Point defects in crystals that contain arsenic: distance to the site's neighbours and change in volume per atom

For 9 point defects in crystals that contain arsenic, the distance to the site's neighbours and change in volume per atom were calculated with GFN1-xTB, using tblite 0.8.0. The results are given in the following table.

| crystal | crystal structure | defect | mean distance to neighbours (Å) | change in volume (%) |
|---|---|---|---|---|
| AlGa2As3 | Imm2 | Te-doped, +0.75% biaxial strain in the (001) plane, cell of 30 atoms | 2.710 | 2.50 |
| Ga3AlAs4 | I222 | Sn-doped, +0.5% biaxial strain in the (100) plane, cell of 32 atoms | 2.703 | 1.44 |
| Al2GaAs2P | Cm | 16.7% Te | 2.647 | 2.47 |
| AlGa5As6 | P3m1 | In-doped, cell of 48 atoms | 2.645 | 0.13 |
| Ga3InAs4 | Amm2 | Zn-doped, cell of 32 atoms | 2.507 | -0.20 |
| AlAs | Cmc2_1 | Ga-doped, −1% biaxial strain in the (10-10) plane, cell of 32 atoms | 2.495 | 0.43 |
| Al2GaAs3 | P3m1 | Si-doped, cell of 48 atoms | 2.368 | 0.49 |
| GaAs | zinc blende | Be-doped, cell of 32 atoms | 2.341 | -2.86 |
| AlInAsP | P3m1 | C-doped, cell of 36 atoms | 2.201 | -2.56 |

A tendency was apparent for the distance to the site's neighbours to be larger in crystals whose change in volume per atom was larger. This did not hold for Si-doped Al2GaAs3 and In-doped AlGa5As6. The change in volume per atom of Si-doped Al2GaAs3, 0.49 %, exceeded that of In-doped AlGa5As6, 0.13 %, but the distance to the site's neighbours of Si-doped Al2GaAs3 was smaller, at 2.368 Å against 2.645 Å. The distance to the site's neighbours was largest for Te-doped AlGa2As3, at 2.710 Å, and smallest for C-doped AlInAsP, at 2.201 Å.